**Crystals that contain tantalum: effective electron mass and minimum direct gap**

Let us work through a set of 13 crystals that contain tantalum. Their effective electron mass and minimum direct gap were calculated with CP2K 2026.2 at the PBE level and are listed below.

\begin{tabular}{lrrr}
\hline
crystal & structure & electron mass (mₑ) & minimum direct gap (eV) \\
\hline
TaNbCu2O6 & R3 & 0.68 & 0.65 \\
LuTa2AlO8 & P2 & 2.71 & 3.83 \\
TaSbP4O10 & Pc & 2.16 & 1.62 \\
BaTaSbO6 & F-43m & 0.35 & 1.94 \\
YTaGe2O8 & I-4m2 & 0.45 & 3.40 \\
Na2TaNbO6 & P4/m & 0.43 & 2.18 \\
TaInO4 & Cmc2\_1 & 0.49 & 2.17 \\
Ta2Pb4O9 & P-3m1 & 0.51 & 2.65 \\
TaV2SbO10 & P4 & 1.32 & 1.68 \\
K6TaNbS16 & C2 & 1.13 & 0.89 \\
LaTaO4 & P2/c & 1.47 & 4.26 \\
YTaO4 & Pmn2\_1 & 0.98 & 4.57 \\
LuTaO4 & I4\_1md & 1.06 & 3.56 \\
\hline
\end{tabular}

In this set of crystals, knowing the effective electron mass tells us little about the minimum direct gap. The largest effective electron mass in the table belongs to LuTa2AlO8 (2.71 mₑ). The smallest belongs to BaTaSbO6 (0.35 mₑ).

Keep in mind that some of these crystals exist only on paper, and calculations of this kind cannot tell us whether all of them can be made.